For 10 crystals that contain selenium, the table gives the mean nearest-neighbour distance and Young's modulus as calculated with PET-OMat-S in UPET 0.3.1.

| crystal | structure | mean nearest-neighbour distance (Å) | Young's modulus (GPa) |
|---|---|---|---|
| Sb4Te5Se | Cm | 2.9820 | 20 |
| Hg5Te4Se | R3m | 2.8320 | 37 |
| Na2CdSnSe4 | C2/m | 2.8209 | 48 |
| Cd3Te2Se | Imm2 | 2.7527 | 37 |
| Hg5TeSe4 | I-4m2 | 2.7382 | 39 |
| Na5AlSe2S2 | P2_1 | 2.5623 | 20 |
| K2Hg3Ge2Se8 | C2 | 2.5578 | 15 |
| MnFeSe2 | P-3m1 | 2.4961 | 117 |
| Li2GeSe3 | Imm2 | 2.4232 | 29 |
| V4SeS7 | R3m | 2.3248 | 63 |

The Young's modulus says little about the mean nearest-neighbour distance in this set of crystals.